# Poisson's ratio, Debye temperature and Young's modulus in crystals of space group P4/mmm

None of the numbers in this table were measured. They are the Poisson's ratio, Debye temperature and Young's modulus of 19 crystals of space group P4/mmm, computed with PET-OMat-S in UPET 0.3.1.

| crystal | Poisson's ratio | elastic Debye temperature (K) | Young's modulus (GPa) |
|---|---|---|---|
| ZrTaC2 | 0.216 | 614.2 | 454.12 |
| Ba2TaFeO6 | 0.235 | 487.5 | 226.32 |
| Ba2TaRuO6 | 0.266 | 461.1 | 221.98 |
| Mn2PdRh | 0.279 | 365.6 | 168.27 |
| Sc2AlRu | 0.283 | 411.4 | 136.58 |
| MnCo3 | 0.286 | 437.4 | 190.75 |
| HfTi3Nb2N6 | 0.289 | 621.6 | 337.75 |
| Pb4TeSe2S | 0.295 | 171.2 | 52.18 |
| Ni3PtRu4 | 0.302 | 427.3 | 294.57 |
| PrMnSO2 | 0.303 | 415.3 | 141.73 |
| FeCoPtMo | 0.306 | 369.1 | 227.63 |
| NiPt2Os | 0.319 | 329.6 | 282.87 |
| Nb3AlRu2 | 0.331 | 365.4 | 176.01 |
| Mn2NiPd | 0.338 | 334.7 | 128.20 |
| ZnCdO2 | 0.344 | 375.6 | 128.38 |
| NiRuSi2 | 0.357 | 434.6 | 178.74 |
| Ti2VSi | 0.368 | 393.0 | 111.12 |
| Ti2CuMo | 0.378 | 312.6 | 101.87 |
| Al6AuSn | 0.401 | 208.3 | 40.39 |

As a rule of thumb, the Debye temperature follows the Young's modulus here. A crystal whose Young's modulus is higher mostly has a Debye temperature that is higher. One exception is NiPt2Os. Its Young's modulus of 282.87 GPa is higher than the 141.73 GPa of PrMnSO2, but its Debye temperature, at 329.6 K, is lower than that of PrMnSO2, at 415.3 K.